For 10 crystals of space group R3, we calculate the band gaps with rev-vdW-DF2, running the calculations in CP2K, and collect the results in the table below. The atomic positions and cell shapes are relaxed beforehand with PBEsol. The mean atomic mass is simple arithmetic on the formula, not an output of the calculations.

```json
[
  {"crystal": "InAu4Bi", "band gap (eV)": 0.0, "mean atomic mass (u)": 185.28},
  {"crystal": "Li2WGeTe6", "band gap (eV)": 0.0, "mean atomic mass (u)": 103.59},
  {"crystal": "Al4NiPt3", "band gap (eV)": 0.0, "mean atomic mass (u)": 93.98},
  {"crystal": "Li2WGeSe6", "band gap (eV)": 0.0, "mean atomic mass (u)": 74.42},
  {"crystal": "LuAlGa2S6", "band gap (eV)": 1.3, "mean atomic mass (u)": 53.38},
  {"crystal": "Li2WGeS6", "band gap (eV)": 0.0, "mean atomic mass (u)": 46.27},
  {"crystal": "Li4TaNb2BiO12", "band gap (eV)": 2.0, "mean atomic mass (u)": 39.77},
  {"crystal": "ScAlGaInO6", "band gap (eV)": 3.1, "mean atomic mass (u)": 35.25},
  {"crystal": "NaLiNb2O6", "band gap (eV)": 3.2, "mean atomic mass (u)": 31.17},
  {"crystal": "Al3GaO6", "band gap (eV)": 4.8, "mean atomic mass (u)": 24.67}
]
```

Sort the crystals by band gap, and their mean atomic masses mostly run the other way. The trend does not hold for LuAlGa2S6 and Li2WGeS6. The band gap of LuAlGa2S6 (1.3 eV) exceeds that of Li2WGeS6 (0.0 eV), while the mean atomic mass of LuAlGa2S6 (53.38 u) is higher than the 46.27 u of Li2WGeS6. The mean band gap reaches 3.3 eV in the 4 crystals that contain oxygen and 0.2 eV in the remaining crystals.